## Computed density of states near the Fermi level, Fermi velocity, formation energy and lattice parameter a for a set of crystals with the half-Heusler structure

For 14 crystals with the half-Heusler structure, the density of states near the Fermi level, Fermi velocity, formation energy and lattice parameter a were calculated with r2SCAN, using the unnamed plane-wave code. The results are gathered in the table below.

```
crystal,DOS within 0.2 eV of the Fermi level (states/eV per atom),mean Fermi velocity (×10⁵ m/s),formation energy (eV/atom),a (Å)
ZnGaAu,0.321,12.61,-0.21,6.04
InNiSb,0.338,7.58,-0.18,6.22
AlCuAg,0.368,11.90,0.13,5.87
NiSnC,0.397,5.22,1.28,5.53
AlCuRh,0.428,6.08,-0.12,5.64
PdPtSi,0.441,6.80,-0.72,5.69
MgNiSb,0.467,6.88,-0.44,6.03
NiPbC,0.522,5.58,1.54,5.71
TaNiSi,0.683,4.01,-0.36,5.63
ScPdSn,0.864,3.70,-0.88,6.37
NbNiSi,0.884,3.27,-0.42,5.64
ZrRuSi,1.382,2.96,-0.45,6.04
LaPdSn,1.698,1.95,-0.86,6.86
LaPtSn,1.858,1.72,-1.01,6.86
```

There is a tendency in the table for the formation energy to be lower where the density of states near the Fermi level is higher. We should not read too much into this tendency. For NiPbC the density of states near the Fermi level is 0.522 states/eV per atom and for ZnGaAu it is 0.321 states/eV per atom, so NiPbC has the higher density of states near the Fermi level. Its formation energy, however, is higher, at 1.54 eV/atom against −0.21 eV/atom. Likewise, TaNiSi has a higher density of states near the Fermi level than PdPtSi (0.683 states/eV per atom and 0.441 states/eV per atom), and still its formation energy is higher, at −0.36 eV/atom for TaNiSi and −0.72 eV/atom for PdPtSi.